# Results for crystals that contain silicon: minimum direct gaps

The following table gives 10 crystals that contain silicon together with their minimum direct gaps, as obtained from HSE06 calculations run in PySCF. The structures themselves come from an earlier relaxation with r2SCAN, not from the method used for the properties. The mean atomic mass, by contrast, is not a result of the calculations. It can be found from the formula.

| crystal | structure | minimum direct gap (eV) | mean atomic mass (u) |
|---|---|---|---|
| Si2GeSn | R3m | 0.5 | 62 |
| SiGe | P-3m1 | 0.7 | 50 |
| Si3Ge | P-4m2 | 1.5 | 39 |
| SiGe | Pmna | 1.2 | 50 |
| TiSiO4 | Cmmm | 2.5 | 23 |
| SiGe | P-6m2 | 1.1 | 50 |
| Ru4Si3Ge | R3 | 0.7 | 70 |
| SiGe | zinc blende | 2.7 | 50 |
| SiGe3 | P2_1/m | 0.6 | 61 |
| SiSnPb2P4 | I-4 | 0.8 | 86 |

The minimum direct gap is largest for SiGe (zinc blende) (2.7 eV) and smallest for Si2GeSn (0.5 eV). A higher mean atomic mass and a smaller minimum direct gap tend to go together in these crystals, even if not every crystal fits the pattern. One exception is worth pointing out: SiSnPb2P4 has a higher mean atomic mass than SiGe3 (86 u against 61 u), but its minimum direct gap is larger, 0.8 eV compared with 0.6 eV.